# Crystals that contain antimony: density of states near the Fermi level and formation energy

For 18 crystals that contain antimony, the density of states near the Fermi level and formation energy given below were calculated with PBEsol, using GPAW. The column of mean atomic mass depends only on the formula of each crystal, not on the calculations.

```
crystal                DOS within 0.2 eV of the Fermi level (states/eV per atom)  mean atomic mass (u)  formation energy (eV/atom)
AlSb (rock salt)                                                            0.54                  74.4                       0.015
La2Be3Sb4 (P-6m2)                                                           0.29                  88.0                      −0.260
Ca2AlSb (Amm2)                                                              0.70                  57.2                      −0.611
YSb (rock salt)                                                             0.15                 105.3                      −1.215
Mg4GaSb (R-3m)                                                              0.19                  48.1                      −0.216
LiMgSb (half-Heusler)                                                       0.21                  51.0                      −0.375
BaCaSb4 (Pm)                                                                0.27                 110.7                      −0.686
CdHgSb (half-Heusler)                                                       0.53                 144.9                       0.144
CoSbS3 (P4mm)                                                               0.75                  55.4                      −0.183
MgAuSb (half-Heusler)                                                       0.18                 114.3                      −0.459
Al4SbAsN2 (P3m1)                                                            0.27                  41.6                      −0.513
SnPbSbCl (Amm2)                                                             0.33                 120.8                      −0.265
LaTi2SbO6 (Cm)                                                              0.13                  45.2                      −2.663
Ca2SnSb (Amm2)                                                              0.56                  80.2                      −0.747
Cs4Sb3Br3 (Cm)                                                              0.56                 113.7                      −1.005
BiSb3Te4Se2 (Imm2)                                                          0.60                 124.3                      −0.022
In2Cu2SnSb (P-4m2)                                                          0.33                  99.5                      −0.007
ZnSiSbAs (R3m)                                                              0.06                  72.5                      −0.023
```

No clear relation between the formation energy and the density of states near the Fermi level is apparent in the table. CoSbS3 has the highest density of states near the Fermi level in the table, 0.75 states/eV per atom. The lowest value, 0.06 states/eV per atom, belongs to ZnSiSbAs.